Table of volume per atom, band gap and formation energy for crystals of space group P3m1

For 7 crystals of space group P3m1, the volume per atom, band gap and formation energy listed here were obtained from calculations with r2SCAN-L, carried out in VASP.

```
crystal,volume per atom (Å³),band gap (eV),formation energy (eV/atom)
Zr2HfSiC4,14.8,1.2,-0.30
ZrTa2SiC4,13.7,0.0,-0.11
MgHfN2,12.3,2.7,-1.57
MgZrN2,12.7,2.4,-1.48
Cu3AgPt2,14.2,0.0,-0.07
HfV2SiC4,12.1,0.0,-0.12
MgTiN2,10.9,1.7,-1.39
```

The series MgTiN2 1.7 eV, MgZrN2 2.4 eV, MgHfN2 2.7 eV differs in one element only, taken successively down a group, and the band gap grows with each step. Crystals with a larger band gap tend, on the whole, to have a lower formation energy. Taking separately the 3 crystals that contain magnesium, one obtains a mean band gap of 2.3 eV. The remaining crystals give 0.3 eV.